Each row of the table is one of 8 point defects in crystals that contain tungsten. The columns give the maximum shift of a host atom and defect formation energy from r2SCAN+D3(BJ) calculations. The unnamed code was used for all of them.

| crystal | crystal structure | defect | max. shift of a host atom (Å) | defect formation energy (eV) |
|---|---|---|---|---|
| WMoS4 | P-3m1 | S-on-W antisite, cell of 48 atoms | 0.07 | 6.1 |
| W2Se3S | P3m1 | W vacancy (next to 6 Se), cell of 23 atoms | 0.08 | 5.1 |
| NbWMo2S8 | Cm | S vacancy (site 1 of 8), cell of 23 atoms | 0.04 | 3.7 |
| W3MoTe4S4 | Pm | S vacancy (site 4 of 4), cell of 23 atoms | 0.09 | 3.6 |
| WSiC2 | P3m1 | W vacancy (site 2 of 3), cell of 47 atoms | 0.16 | 2.4 |
| Ta2W2TeS7 | P3m1 | Te-on-S antisite (site 3 of 7), cell of 36 atoms | 0.15 | 1.3 |
| TaWSe3S | P3m1 | Cu interstitial, cell of 25 atoms | 0.08 | 0.5 |
| TaWMo2S8 | Imm2 | O interstitial, cell of 25 atoms | 0.63 | 0.1 |

The largest maximum shift of a host atom in the table is that of the O interstitial in TaWMo2S8. The smallest is that of the S vacancy in NbWMo2S8. The defect formation energy and the maximum shift of a host atom tend to move in opposite directions. A higher defect formation energy mostly comes with a smaller maximum shift of a host atom. One exception is the W vacancy in WSiC2 against the Cu interstitial in TaWSe3S. The W vacancy in WSiC2 has the higher defect formation energy (2.4 eV against 0.5 eV). Yet its maximum shift of a host atom is larger: 0.16 Å against 0.08 Å. The defects are neutral. Their energies are for atoms exchanged with the pure elements.